## Calculated values of band gaps for crystals of space group P3m1

The table lists the band gaps of 7 crystals of space group P3m1, which we calculate with HSE06+D3(BJ) in VASP 6.6.1. We relax the crystal structures with PBEsol before these calculations. Unlike the other columns, the mean atomic mass follows directly from the formula.

| crystal | band gap (eV) | mean atomic mass (u) |
|---|---|---|
| In5BP2N4 | 0.0 | 58.57 |
| Al3AsP2 | 2.0 | 36.30 |
| In3AsP2 | 1.0 | 80.22 |
| Ga3AsP2 | 2.1 | 57.67 |
| ZnCdSe2 | 1.8 | 83.93 |
| Hg2TeS | 0.0 | 140.21 |
| MgZn5S6 | 3.5 | 45.30 |

Going down the group in the series Al3AsP2 2.0 eV, Ga3AsP2 2.1 eV, In3AsP2 1.0 eV, the band gap changes direction along the way. Sorting the rows by mean atomic mass shows that the band gap mostly drops along the way, so a higher mean atomic mass tends to mean a smaller band gap. ZnCdSe2 and In5BP2N4 go against this tendency: ZnCdSe2 has the higher mean atomic mass (83.93 u against 58.57 u), yet its band gap is larger, 1.8 eV against 0.0 eV. In5BP2N4 and Ga3AsP2 have nearly the same mean atomic mass (58.57 u and 57.67 u), but clearly different values of band gap: 0.0 eV and 2.1 eV.